**Point defects in crystals that contain aluminium, computed maximum shift of a host atom, gap between filled and empty levels, defect formation energy and outward shift of the neighbours**

Listed here are 6 point defects in crystals that contain aluminium together with their maximum shift of a host atom, gap between filled and empty levels, defect formation energy and outward shift of the neighbours, each calculated with r2SCAN in VASP.

| crystal | crystal structure | defect | max. shift of a host atom (Å) | gap between filled and empty levels (eV) | defect formation energy (eV) | mean outward shift of neighbours (Å) |
|---|---|---|---|---|---|---|
| AlGaInAs3 | Imm2 | Al vacancy, cell of 29 atoms | 0.3 | 0.00 | 4.4 | -0.182 |
| Al4BAs5 | R3m | As vacancy (site 3 of 5), cell of 29 atoms | 0.5 | 0.00 | 4.1 | -0.314 |
| AlIn2Sb3 | P3m1 | Sb vacancy (next to 1 Al and 3 In), cell of 23 atoms | 0.8 | 0.00 | 2.6 | -0.235 |
| GaAlAs2 | Cm | As-on-Ga antisite (site 3 of 3), cell of 36 atoms | 0.1 | 0.40 | 2.3 | 0.135 |
| InAlSb2 | P-4m2 | Sb-on-Al antisite, cell of 32 atoms | 0.3 | 0.26 | 1.9 | 0.267 |
| Al2Ga4As3P3 | Pm | Al-on-Ga antisite (next to 2 As and 2 P), cell of 24 atoms | 0.0 | 1.56 | -0.4 | -0.003 |

There is a general tendency for the maximum shift of a host atom to be smaller in crystals whose gap between filled and empty levels is larger. Taking the 3 crystals that contain indium as a group gives a mean gap between filled and empty levels of 0.09 eV, compared with 0.65 eV for the rest of the table. For the defect energies, the defects are neutral and atoms are exchanged with the pure elements.